We worked through 6 films that contain silver in GPAW, computing the electron affinity and minimum direct gap of each with LDA, and the results went into the table below.

```
crystal	crystal structure	film	electron affinity (eV)	minimum direct gap (eV)
CsAg2Cl3(110)	–	8 Å, Ag at the surface	6.73	0.5
Ag6SeO2(111)	–	8 Å, Se at the surface	4.49	1.1
Ag3AuS2(0001)	R32	11.0 Å	5.14	0.7
Ag2O(111)	–	8 Å, O at the surface	4.78	0.7
InAgAsI(11-20)	R3m	6.5 Å	4.58	0.9
LiAgS(100)	Cmcm	9.0 Å	3.36	2.1
```

LiAgS(100) stood out with the largest minimum direct gap of the set, 2.1 eV, and CsAg2Cl3(110) with the smallest minimum direct gap, 0.5 eV. We saw minimum direct gap run against electron affinity in the main, so that a larger electron affinity usually went with a smaller minimum direct gap.